The table below gives the maximum atomic spin moment and density of 19 crystals of three elements, all calculated with PBEsol in VASP.

```
crystal,structure,max. spin moment of an atom (μB),density (g/cm³)
Y6Fe3Cu,P-3,0.801,5.925
Fe2NiRu,P4/mmm,2.245,9.769
Ta2NiO6,Cmmm,1.523,8.506
Mn3Rh3Sn2,P4mm,2.973,10.098
Co3Ge2S2,R-3m,0.148,6.948
CoNi5O6,P-3m1,2.328,7.073
VMnB4,Pmmm,1.700,5.482
Mn2ZnS4,spinel,2.007,4.499
GdBrO,P4/nmm,6.777,6.868
DyPtBi,half-Heusler,4.702,12.714
Fe6SiGe,P4/mmm,2.103,8.041
CsCrI3,P6_3/mmc,3.612,5.088
Ni2CuO3,C2/m,1.211,7.118
LuMnRh2,Heusler,3.682,11.593
Ho2SO2,P-3m1,3.826,8.254
TaMnFe4,P6_3mc,3.000,10.728
Mn2TeSe,P3m1,4.337,4.784
AlCoNi6,P4/mmm,1.772,8.538
LuInCo2,Pmma,1.325,10.185
```

The maximum atomic spin moment is largest for GdBrO, at 6.777 μB, and smallest for Co3Ge2S2, at 0.148 μB. The density and the maximum atomic spin moment seem to vary quite independently of each other in these crystals. The mean maximum atomic spin moment is 1.393 μB for the 4 crystals that contain cobalt and 2.967 μB for all the others. Although Co3Ge2S2 and GdBrO share nearly the same density, 6.948 g/cm³ against 6.868 g/cm³, the maximum atomic spin moment of Co3Ge2S2 is 0.148 μB and that of GdBrO is 6.777 μB, a clear difference.